## A table of effective electron masses for crystals of space group Cm

We report the effective electron masses of 9 crystals of space group Cm, calculated at the r2SCAN+D3(BJ) level with the unnamed plane-wave code. Unlike the other columns, the mean atomic mass follows from the composition.

```
crystal      mean atomic mass (u)  electron mass (mₑ)
Bi4I3Br                       162                 0.2
Bi2Sb4Te9                     137                 0.1
BiSb3Te2Se4                   115                 0.4
In8TeSe6S                      97                 0.1
Zr3HfSe12                      87                 0.4
Si2TeS3                        47                 0.8
ScAlIn2O6                      40                 0.3
Sc2AlInN4                      36                 0.5
ScGaO3                         33                 0.5
```

Crystals with a larger effective electron mass tend to have a lower mean atomic mass. Bi4I3Br and In8TeSe6S go against this trend: Bi4I3Br has the larger effective electron mass of the two (0.2 mₑ against 0.1 mₑ), yet its mean atomic mass is higher (162 u against 97 u). The mean effective electron mass comes to 0.2 mₑ across the 3 crystals that contain bismuth, and to 0.4 mₑ across the others.